For each of 15 crystals that contain aluminium, we calculated the effective hole mass, minimum direct gap and effective electron mass with r2SCAN+rVV10, using VASP, and the results are collected in the table below. Keep in mind that a different method, r2SCAN, was used to relax the crystal structures before these calculations were done.

```
crystal     structure  hole mass (mₑ)  minimum direct gap (eV)  electron mass (mₑ)
LaAl2BiO6        Imm2           1.394                      3.9               0.378
La2LuAlO6        C2/m           1.378                      4.4               1.039
La2YAlO6         C2/m           1.355                      4.7               1.146
Al2CO           I-42d           1.301                      2.7               0.373
LuAlO3       P6_3/mmc           1.198                      4.5               0.381
AlB4N5            R3m           0.929                      4.6               0.481
LaLuAl2O6      P4/mmm           0.867                      4.2               0.509
La2LuAl3O9      P-3m1           0.849                      4.1               0.515
Al3Ga5N8         P3m1           0.804                      3.0               0.230
YAl2In2N5       I-4m2           0.769                      1.4               0.192
Al2InN3        Cmc2_1           0.759                      1.9               0.256
Al2CO           P-4m2           0.695                      1.7               0.281
Al4SeC2S          I-4           0.460                      1.8               0.314
Al2GaIn2N5      I-4m2           0.438                      1.3               0.183
Al5GaAs3P3       P3m1           0.321                      2.0               0.334
```

As a rule, though not without exceptions, the crystals whose minimum direct gap is larger also have a larger effective electron mass. LuAlO3 and La2LuAl3O9 are an example that does not fit. Although the minimum direct gap of LuAlO3 is larger (4.5 eV, versus 4.1 eV for La2LuAl3O9), its effective electron mass is smaller (0.381 mₑ, versus 0.515 mₑ).

We see a further exception when Al3Ga5N8 is compared with Al4SeC2S. Here Al3Ga5N8 has the larger minimum direct gap, 3.0 eV against 1.8 eV for Al4SeC2S. Its effective electron mass, however, is smaller: 0.230 mₑ for Al3Ga5N8 and 0.314 mₑ for Al4SeC2S. It helps to split the table in two. Of the crystals, 3 contain indium, and their mean minimum direct gap is 1.5 eV, whereas the other crystals have a mean of 3.5 eV. Of all the crystals in the table, La2YAlO6 has the largest minimum direct gap, at 4.7 eV, and Al2GaIn2N5 the smallest minimum direct gap, at 1.3 eV.

Not every crystal in this list is necessarily one that can be made. Calculations of this kind cannot settle that question, and some of the crystals exist only on paper.